For 11 cadmium vacancies we tabulate the maximum atomic spin moment, maximum gap near the Fermi level and defect formation energy. These are computed results, obtained with PBE using VASP.

```
crystal    crystal structure                                      defect  max. spin moment of an atom (μB)  max. gap near the Fermi level (eV)  defect formation energy (eV)
CsCdF3      cubic perovskite                Cd vacancy, cell of 39 atoms                              0.12                                3.60                          6.71
CdCl2                      –         Cd vacancy, sheet, cell of 35 atoms                              0.17                                3.89                          5.78
Cd2SeSO8                  Pm  Cd vacancy (site 2 of 2), cell of 23 atoms                              0.37                                2.46                          5.68
In2CdO4               spinel                Cd vacancy, cell of 27 atoms                              0.39                                0.82                          5.45
GaInCdO4                Imma                Cd vacancy, cell of 27 atoms                              0.42                                0.75                          5.16
Li2CdGeO4             C222_1                Cd vacancy, cell of 31 atoms                              0.38                                2.34                          5.13
CdSnO3                  C2/m                Cd vacancy, cell of 29 atoms                              0.35                                0.82                          4.88
CdAl2O4               spinel                Cd vacancy, cell of 27 atoms                              0.38                                2.55                          4.81
ZrHfCd2O6                 R3  Cd vacancy (site 1 of 2), cell of 29 atoms                              0.38                                2.27                          4.37
CdBr2                      –         Cd vacancy, sheet, cell of 35 atoms                              0.16                                3.21                          1.82
CdF2                       –         Cd vacancy, sheet, cell of 35 atoms                              0.14                                3.92                          1.42
```

The maximum atomic spin moment ranges from 0.12 μB for the Cd vacancy in CsCdF3 up to 0.42 μB for the Cd vacancy in GaInCdO4. There is a tendency, rather than a strict rule, for a larger maximum atomic spin moment to accompany a smaller maximum gap near the Fermi level. The trend does not hold for the Cd vacancy in CdAl2O4 and the Cd vacancy in CdSnO3. Although the maximum atomic spin moment of the Cd vacancy in CdAl2O4 is larger (0.38 μB against 0.35 μB), its maximum gap near the Fermi level of 2.55 eV is larger than the 0.82 eV of the Cd vacancy in CdSnO3. The 7 crystals that contain oxygen have a mean maximum atomic spin moment of 0.38 μB, the others a mean of 0.15 μB.

Here the defects carry no charge, and the energies assume that atoms are exchanged with the pure elements.